# Calculated formation energy and density of crystals of space group Cm

Calculations with PBEsol in the unnamed plane-wave code give the formation energy and density of the 6 crystals of space group Cm collected in the table.

| crystal | formation energy (eV/atom) | density (g/cm³) |
|---|---|---|
| Si2Sn | 0.14 | 3.980 |
| Ge11Sn3 | 0.03 | 5.429 |
| ZnCdTe2 | -0.38 | 5.822 |
| Ga2AsN | -0.27 | 5.877 |
| Hf2Ti3NbN6 | -1.77 | 9.135 |
| TaSiGe | -0.38 | 10.306 |

Of all the crystals listed, Si2Sn has the highest formation energy (0.14 eV/atom) and Hf2Ti3NbN6 the lowest (-1.77 eV/atom). Crystals with a higher density mostly have a lower formation energy. Not every pair fits, however. For Ga2AsN and ZnCdTe2 the density is 5.877 g/cm³ and 5.822 g/cm³, and the formation energy is -0.27 eV/atom and -0.38 eV/atom, so the higher density here goes with the higher formation energy.